The following table covers 17 crystals that contain copper. It shows their calculated bulk moduli, obtained with r2SCAN in the unnamed plane-wave code. The mean atomic mass is not a calculated result. It follows directly from the formula of each crystal.

| crystal | bulk modulus (GPa) | mean atomic mass (u) |
|---|---|---|
| LaCu2 (AlB2 type) | 70 | 88.7 |
| CuSe (P6_3/mmc) | 73 | 71.3 |
| CuInS2 (chalcopyrite) | 74 | 60.6 |
| YCu (CsCl type) | 75 | 76.2 |
| ScCu (CsCl type) | 96 | 54.3 |
| Al2Cu (P4/mmm) | 102 | 39.2 |
| MgCu2 (Fd-3m) | 104 | 50.5 |
| Zn8Cu5 (I-43m) | 125 | 64.7 |
| ZrCu (Pm-3m) | 126 | 77.4 |
| Cu3Sn (Fm-3m) | 126 | 77.3 |
| Cu3Ge (P-6m2) | 127 | 65.8 |
| CuZn (Pm-3m) | 135 | 64.5 |
| TiCu (P4/nmm) | 144 | 55.7 |
| Cu3Al (Pm-3m) | 151 | 54.4 |
| CuPd (CsCl type) | 173 | 85.0 |
| TaCuN2 (R-3m) | 218 | 68.1 |
| Ni3CuN (Pm-3m) | 219 | 50.7 |

The bulk modulus and the mean atomic mass show no clear relation in this table. The bulk modulus is highest for Ni3CuN (219 GPa) and lowest for LaCu2 (70 GPa).